The density of states near the Fermi level and defect formation energy below are computed values. We got them with PBEsol in Quantum ESPRESSO, for 11 point defects in crystals that contain aluminium.

| crystal | crystal structure | defect | DOS within 0.4 eV of the Fermi level (states/eV per atom) | defect formation energy (eV) |
|---|---|---|---|---|
| ZnAl6Pd | Pmmm | O interstitial, cell of 33 atoms | 0.342 | -3.4 |
| Ti3AlN4 | P-43m | Ti-on-Al antisite, cell of 32 atoms | 0.474 | -1.6 |
| AlGaMo6 | Pm-3 | Al-on-Ga antisite, cell of 32 atoms | 0.435 | -0.2 |
| AlIn2P3 | P-3m1 | P vacancy (next to 3 Al and 3 In), cell of 23 atoms | 0.308 | 0.5 |
| AlTc2 | I4/mmm | H interstitial, cell of 28 atoms | 0.456 | 0.5 |
| AlGa3As2N2 | Cmm2 | Al vacancy, cell of 31 atoms | 0.218 | 2.4 |
| Ti3AlC | Pm-3m | C vacancy, cell of 34 atoms | 0.755 | 2.4 |
| ScAl2 | cubic Laves | Sc vacancy, cell of 23 atoms | 0.501 | 2.6 |
| Al4CuRu | R-3m | Al vacancy (4-fold site), cell of 23 atoms | 0.448 | 2.6 |
| NbAlRu2 | Heusler | Ru vacancy, cell of 31 atoms | 0.324 | 2.6 |
| Al2Pt | antifluorite | C interstitial, cell of 25 atoms | 0.319 | 2.9 |

The density of states near the Fermi level runs from 0.218 states/eV per atom for the Al vacancy in AlGa3As2N2 up to 0.755 states/eV per atom for the C vacancy in Ti3AlC. In this set of crystals, the defect formation energy and the density of states near the Fermi level don't show a clear connection. All defects here carry no charge. The energies assume atoms are exchanged with the pure elements.